## Comparison of Poisson's ratio, band gap and elastic constant C44 across crystals of space group P-31m

The table lists the Poisson's ratio, band gap and elastic constant C44 of 11 crystals of space group P-31m, calculated with PBEsol in VASP.

```
crystal,Poisson's ratio,band gap (eV),C44 (GPa)
Ta6CN2,0.29,0.0,167.98
ZrGe2O6,0.28,3.5,144.75
Nb6CN2,0.30,0.0,141.72
Nb6C5N,0.30,0.0,92.80
Ti2N,0.29,0.0,85.01
CdP2O6,0.29,4.1,51.59
SrNi2O6,0.34,0.0,43.18
SrPd2O6,0.34,0.0,37.06
SrPt2O6,0.34,0.0,36.71
HgAs2O6,0.36,0.8,17.39
CdSn2Cl6,0.39,1.5,17.19
```

The elastic constant C44 ranges from 17.19 GPa for CdSn2Cl6 to 167.98 GPa for Ta6CN2. Crystals with a higher elastic constant C44 tend to have a lower Poisson's ratio. The trend does not hold for Nb6CN2 against CdP2O6. Although Nb6CN2 has a higher elastic constant C44, 141.72 GPa compared with 51.59 GPa, its Poisson's ratio of 0.30 is higher than the 0.29 of CdP2O6. Averaged over the 3 crystals that contain carbon, the elastic constant C44 is 134.17 GPa. The remaining crystals average 54.11 GPa.